# Screening crystals that contain fluorine by mean nearest-neighbour distance, net spin moment per atom and density

The table below lists the mean nearest-neighbour distance, net spin moment per atom and density of 12 crystals that contain fluorine, calculated with AM05 in SIESTA 5.4.2.

| crystal | mean nearest-neighbour distance (Å) | net moment per atom (μB) | density (g/cm³) |
|---|---|---|---|
| RbMnF3 (cubic perovskite) | 2.294 | 0.000 | 4.3 |
| KCr2TlF6 (Fm-3m) | 2.254 | 0.800 | 5.3 |
| KCoF3 (P4/mmm) | 2.194 | 0.000 | 3.9 |
| K2FeCuF6 (P4/mmm) | 2.160 | 0.445 | 3.7 |
| Cs2CrF6 (Fm-3m) | 2.134 | 0.222 | 4.0 |
| MnF2 (rutile) | 2.111 | 1.667 | 3.9 |
| Rb2MnF6 (Fm-3m) | 2.095 | 0.333 | 3.5 |
| Mn3FeF8 (P2/m) | 2.059 | 0.083 | 4.1 |
| Mn3NiF8 (P2/m) | 2.044 | 0.250 | 4.3 |
| FeF2 (rutile) | 2.032 | 1.333 | 4.3 |
| Mn3CuF8 (P2/m) | 2.019 | 0.333 | 4.3 |
| LiCoF4 (P2_1/c) | 1.926 | 0.667 | 3.6 |

Across the table, the density does not follow the mean nearest-neighbour distance in any obvious way. The density ranges from 3.5 g/cm³ for Rb2MnF6 to 5.3 g/cm³ for KCr2TlF6.